**Calculated ionisation energy and minimum direct gap of films with (11-20) faces**

The following table summarises the ionisation energy and minimum direct gap of 12 films with (11-20) faces, each calculated with HSE06 as implemented in VASP 6.6.1. Before these calculations, the structures were relaxed with a different method, PBE.

```
crystal           crystal structure                     film  ionisation energy (eV)  minimum direct gap (eV)
Si(11-20)                       R-3         16.5 Å, H-capped                   4.685                      0.9
Al4AsP3(11-20)                  R3m                    5.9 Å                   5.974                      1.0
Sb2As3(11-20)                     –  10 Å, Sb at the surface                   4.123                      0.4
SiGe3(11-20)                   P3m1          8.0 Å, H-capped                   5.133                      2.4
Na3I2Cl(11-20)                P-3m1                    8.8 Å                   6.531                      4.4
SnPbTe2(11-20)                 R-3m                    9.2 Å                   4.940                      1.2
Cd3SeS2(11-20)                 P3m1                    4.3 Å                   6.512                      3.0
AlGa2B2P5(11-20)                R3m                    7.2 Å                   5.758                      1.9
ZnTe(11-20)                wurtzite                    8.7 Å                   5.912                      2.9
SiGeSn2(11-20)                  R3m          8.7 Å, H-capped                   4.962                      1.7
Al2BiAs(11-20)                  R3m                    8.6 Å                   4.991                      1.7
Al2AsP(11-20)                   R3m                   17.9 Å                   5.909                      2.2
```

Looking down the table, one sees that the ionisation energy mostly follows the minimum direct gap: crystals with a larger minimum direct gap usually have a higher ionisation energy. The trend does not hold for SiGe3(11-20) and Al4AsP3(11-20). Although SiGe3(11-20) has the larger minimum direct gap of the two (2.4 eV against 1.0 eV), its ionisation energy is lower than that of Al4AsP3(11-20) (5.133 eV against 5.974 eV). The 3 crystals that contain silicon have a mean ionisation energy of 4.927 eV, compared with 5.628 eV for the remaining crystals.